**Data for point defects in crystals that contain carbon: change in volume per atom, distance to the site's neighbours and substitution energy**

The following table contains calculated values of the change in volume per atom, distance to the site's neighbours and substitution energy for 11 point defects in crystals that contain carbon. The calculations were carried out in the unnamed code with LDA.

```json
[
  {"crystal": "HfTa2C3", "crystal structure": "Immm", "defect": "Si-doped, −1.5% biaxial strain in the (001) plane, cell of 30 atoms", "change in volume (%)": 1.71, "mean distance to neighbours (Å)": 2.38, "substitution energy (eV)": 4.06},
  {"crystal": "TaNbC2", "crystal structure": "P-6m2", "defect": "Sb-doped, cell of 36 atoms", "change in volume (%)": 1.28, "mean distance to neighbours (Å)": 2.42, "substitution energy (eV)": 3.57},
  {"crystal": "SiC", "crystal structure": "P6_3mc", "defect": "Ge-doped, cell of 32 atoms", "change in volume (%)": 0.87, "mean distance to neighbours (Å)": 1.94, "substitution energy (eV)": 1.37},
  {"crystal": "TiWC2", "crystal structure": "R-3m", "defect": "Cl-doped, cell of 52 atoms", "change in volume (%)": 2.33, "mean distance to neighbours (Å)": 2.43, "substitution energy (eV)": 1.24},
  {"crystal": "NbSiC2", "crystal structure": "P6_3mc", "defect": "As-doped, cell of 32 atoms", "change in volume (%)": 2.81, "mean distance to neighbours (Å)": 2.42, "substitution energy (eV)": 0.97},
  {"crystal": "Si4Ge2C", "crystal structure": "Cm", "defect": "Co-doped, cell of 28 atoms", "change in volume (%)": -2.65, "mean distance to neighbours (Å)": 1.84, "substitution energy (eV)": 0.60},
  {"crystal": "Ti5Al2C3", "crystal structure": "R-3m", "defect": "Hf-doped, cell of 40 atoms", "change in volume (%)": 1.22, "mean distance to neighbours (Å)": 2.22, "substitution energy (eV)": 0.34},
  {"crystal": "Ta2Nb4C3", "crystal structure": "Cm", "defect": "Zr-doped, cell of 27 atoms", "change in volume (%)": 0.99, "mean distance to neighbours (Å)": 2.24, "substitution energy (eV)": 0.21},
  {"crystal": "TiTa3C3", "crystal structure": "R3m", "defect": "Nb-doped, cell of 28 atoms", "change in volume (%)": 0.07, "mean distance to neighbours (Å)": 2.22, "substitution energy (eV)": 0.08},
  {"crystal": "Nb2CN", "crystal structure": "P-6m2", "defect": "Cl-doped, cell of 48 atoms", "change in volume (%)": 1.37, "mean distance to neighbours (Å)": 2.34, "substitution energy (eV)": -0.25},
  {"crystal": "TaNb2C3", "crystal structure": "Immm", "defect": "Zr-doped, +2% biaxial strain in the (001) plane, cell of 30 atoms", "change in volume (%)": 0.45, "mean distance to neighbours (Å)": 2.27, "substitution energy (eV)": -0.74}
]
```

Crystals with a larger change in volume per atom mostly have a larger distance to the site's neighbours as well. Hf-doped Ti5Al2C3 and Zr-doped TaNb2C3 run against this tendency. Although Hf-doped Ti5Al2C3 has the larger change in volume per atom (1.22 %, compared with 0.45 % for Zr-doped TaNb2C3), its distance to the site's neighbours of 2.22 Å is smaller than the 2.27 Å of Zr-doped TaNb2C3. The 3 crystals that contain silicon have a mean distance to the site's neighbours of 2.07 Å, the others one of 2.31 Å. In this set, the distance to the site's neighbours is largest for Cl-doped TiWC2 and smallest for Co-doped Si4Ge2C, with values of 2.43 Å and 1.84 Å. Defect energies are for neutral defects, with atoms exchanged with the pure elements.